Table of mean nearest-neighbour distance, density and lattice parameter b: crystals of space group P2/m that contain gold

Below are the mean nearest-neighbour distance, density and lattice parameter b for 7 crystals of space group P2/m that contain gold. All values are my own calculations, done with r2SCAN in the unnamed plane-wave code.

```
crystal     mean nearest-neighbour distance (Å)  density (g/cm³)  b (Å)
CaCuAuSn2                                 2.749             7.81  4.366
In4Cu7Au                                  2.643            10.01  4.370
CuAuPd                                    2.604            13.71  2.947
In4Co7Au                                  2.584            10.29  4.298
Ni2CuAuSn4                                2.584             9.46  4.077
Ni2Cu3Au3                                 2.578            13.79  2.761
In4Ni7Au                                  2.572            10.52  4.240
```

As a rule in this table, a larger lattice parameter b goes together with a lower density. In4Co7Au and Ni2CuAuSn4 go against this. In4Co7Au has the larger lattice parameter b of the two, 4.298 Å compared with 4.077 Å, but its density, 10.29 g/cm³, is higher than the 9.46 g/cm³ of Ni2CuAuSn4. In4Cu7Au has the largest lattice parameter b in the table, 4.370 Å, and Ni2Cu3Au3 has the smallest lattice parameter b, 2.761 Å.